Results for crystals of space group R3m: lattice parameter c and effective electron mass

The table lists lattice parameter c and effective electron mass for 9 crystals of space group R3m. We compute all values with MS2 in GPAW.

| crystal | c (Å) | electron mass (mₑ) |
|---|---|---|
| CuAgCl2 | 20.979 | 0.229 |
| MgCdSeS | 20.331 | 0.192 |
| ZnCdSeS | 20.005 | 0.129 |
| BeCdSeS | 19.407 | 0.211 |
| Al2AsP | 19.333 | 0.326 |
| Ga2CS | 18.435 | 0.324 |
| NaCNO | 15.066 | 0.636 |
| GaBN2 | 14.469 | 0.438 |
| B2PN | 14.368 | 0.400 |

We see a general tendency for a larger lattice parameter c to go with a smaller effective electron mass. Compare CuAgCl2 with ZnCdSeS: the lattice parameter c of CuAgCl2 is larger (20.979 Å against 20.005 Å), and still its effective electron mass is larger, at 0.229 mₑ against 0.129 mₑ. One more counterexample comes from NaCNO and B2PN. For lattice parameter c, we get 15.066 Å for NaCNO and 14.368 Å for B2PN. For effective electron mass, we get 0.636 mₑ for NaCNO and 0.400 mₑ for B2PN. So NaCNO has the larger lattice parameter c but the larger effective electron mass. Among these crystals, 3 contain nitrogen. Their effective electron mass averages 0.491 mₑ, while the rest average 0.235 mₑ.